**Data set: mean nearest-neighbour distance, maximum atomic spin moment and surface energy of films with (100) faces that contain silicon**

We calculate the mean nearest-neighbour distance, maximum atomic spin moment and surface energy of 15 films with (100) faces that contain silicon with PBEsol, running VASP, and collect the results in this table.

| crystal | crystal structure | film | mean nearest-neighbour distance (Å) | max. spin moment of an atom (μB) | surface energy (J/m²) |
|---|---|---|---|---|---|
| ZrCoNiSi2(100) | I-4m2 | 3.7 Å | 2.244 | 0.000 | 2.4 |
| PrMnCoSi2(100) | I-4m2 | 4.0 Å | 2.360 | 3.186 | 1.9 |
| SmRuSi(100) | P4/nmm | 4.2 Å | 2.497 | 5.497 | 1.5 |
| NdMn2Si2(100) | I4/mmm | 3.9 Å | 2.468 | 3.064 | 2.0 |
| GdNiSi(100) | P4/nmm | 8.0 Å | 2.445 | 6.869 | 1.5 |
| LaMnRuSi2(100) | I-4m2 | 8.1 Å | 2.503 | 3.108 | 2.0 |
| HfCoNiSi2(100) | I-4m2 | 5.5 Å | 2.311 | 0.277 | 2.6 |
| FeMoSi2(100) | P2_1 | 9.3 Å | 2.346 | 1.516 | 3.0 |
| EuPd2Si2(100) | I4/mmm | 4.2 Å | 2.500 | 6.573 | 1.4 |
| CoRuSiGe(100) | P2_1 | 9.2 Å | 2.321 | 0.000 | 2.2 |
| Mn2NiSi(100) | I-4m2 | 3.6 Å | 2.344 | 3.653 | 2.5 |
| CeFeSi(100) | P4/nmm | 6.0 Å | 2.423 | 0.000 | 1.6 |
| NdNi2Si2(100) | I4/mmm | 4.0 Å | 2.346 | 3.120 | 1.7 |
| ZrFe2Si2(100) | I4/mmm | 5.7 Å | 2.344 | 1.325 | 2.9 |
| CoRuSi2(100) | P2_1 | 4.6 Å | 2.310 | 0.000 | 2.8 |

The mean nearest-neighbour distance hardly separates LaMnRuSi2(100) (2.503 Å) from EuPd2Si2(100) (2.500 Å), yet their maximum atomic spin moments differ clearly, at 3.108 μB and 6.573 μB. A larger mean nearest-neighbour distance generally goes with a larger maximum atomic spin moment in this table. CeFeSi(100) breaks the pattern relative to Mn2NiSi(100). Its mean nearest-neighbour distance is larger (2.423 Å against 2.344 Å), while its maximum atomic spin moment is smaller (0.000 μB against 3.653 μB). The 5 crystals that contain cobalt have a mean maximum atomic spin moment of 0.693 μB. The others average 3.473 μB.